Results for crystals that contain sodium: formation energy, density, volume per atom and effective electron mass

Listed are 17 crystals that contain sodium with their formation energy, density, volume per atom and effective electron mass, as calculated in GPAW 26.7.0 with r2SCAN. Whether every crystal listed here can actually be made was not established by these calculations. Some are known only as calculated structures.

```
crystal             formation energy (eV/atom)  density (g/cm³)  volume per atom (Å³)  electron mass (mₑ)
NaTaN2 (R-3m)                           -1.107            8.084                11.911                 0.6
NaLuCo4O8 (F-43m)                       -1.769            6.430                10.360                 0.9
NaYCo4O8 (F-43m)                        -1.769            5.383                10.481                 1.0
NaAgPdH4 (I-4m2)                        -0.063            5.044                11.349                 0.3
Na2PbO2 (C2/c)                          -1.305            4.925                19.230                 0.7
Na3TlF6 (Fm-3m)                         -2.456            4.029                15.964                 0.7
NaCuS (P4/nmm)                          -0.776            3.932                16.695                 0.2
NaLi2Sb (Heusler)                       -0.694            3.324                19.811                 0.3
KNaNiF6 (F-43m)                         -2.396            3.283                13.193                 2.2
Na3GaF6 (Fm-3m)                         -2.916            3.189                13.158                 0.6
Na2SrSnS4 (I-42m)                       -1.364            3.102                25.462                 0.3
Na3Sb (Fm-3m)                           -0.549            3.047                25.983                 0.1
CsNaCl2 (R-3m)                          -2.109            3.043                30.943                 0.4
CsRbNaYCl6 (F-43m)                      -2.457            2.962                30.441                 1.5
Na3BSe2S (Cc)                           -1.024            2.830                22.610                 1.4
NaPF4 (Cmcm)                            -2.524            2.378                15.126                 1.4
Na3BS3 (C2/c)                           -1.146            2.038                20.478                 1.6
```

At the top of the range in density stood NaTaN2 with 8.084 g/cm³, and at the bottom Na3BS3 with 2.038 g/cm³. In most pairs of crystals, the one with the larger volume per atom had the lower density.

Na2PbO2 and Na3GaF6 did not fit the tendency. Na2PbO2 had the larger volume per atom, 19.230 Å³ against 13.158 Å³, and still the higher density, 4.925 g/cm³ against 3.189 g/cm³. Even though its atoms took up more space, Na2PbO2 was denser than Na3GaF6. The reason was the heavier average atom of Na2PbO2, 57.0 u compared with 25.3 u, since density equals mean atomic mass over volume per atom. Likewise, Na2SrSnS4 had a larger volume per atom than NaPF4 (25.462 Å³ against 15.126 Å³), while the density of Na2SrSnS4 (3.102 g/cm³) was higher than that of NaPF4 (2.378 g/cm³). Compared with NaPF4, the crystal Na2SrSnS4 had the larger volume per atom and still the higher density. This followed from density being mean atomic mass over volume per atom: the atoms of Na2SrSnS4 averaged 47.6 u and those of NaPF4 21.7 u.